### Computed values: density of states near the Fermi level and work function of films with (100) faces

In this example, SIESTA and vdW-DF2 were used to calculate the density of states near the Fermi level and work function for 10 films with (100) faces, and the results are collected in the table below. Before these calculations, the crystal structures had been relaxed with PBEsol.

| crystal | crystal structure | film | DOS within 0.2 eV of the Fermi level (states/eV per atom) | work function (eV) |
|---|---|---|---|---|
| VO2(100) | P4_2/mnm | 11.3 Å | 0.411 | 5.978 |
| WP2(100) | C2/m | 14.8 Å | 0.416 | 4.636 |
| Ti3Si2C(100) | – | 10 Å, C at the surface | 0.513 | 2.811 |
| TiSi(100) | – | 10 Å, Si at the surface | 0.579 | 2.921 |
| CoCuGe2(100) | Pmn2_1 | 8.7 Å | 0.619 | 4.617 |
| Cu3Se2(100) | P-42_1m | 9.4 Å | 0.681 | 5.620 |
| Ti3AlSi2(100) | – | 10 Å, Al at the surface | 0.707 | 3.179 |
| Cu2Sb(100) | P4/nmm | 4.0 Å | 0.791 | 4.853 |
| Ti3VSi2(100) | – | 10 Å, V at the surface | 0.924 | 3.295 |
| ZrCo2Si2(100) | I4/mmm | 7.4 Å | 1.005 | 4.371 |

Within this table, knowing the density of states near the Fermi level of a crystal does not help to predict its work function in any clear way. If we average separately, the 4 crystals that contain titanium reach a mean work function of 3.051 eV, and the rest reach 5.013 eV.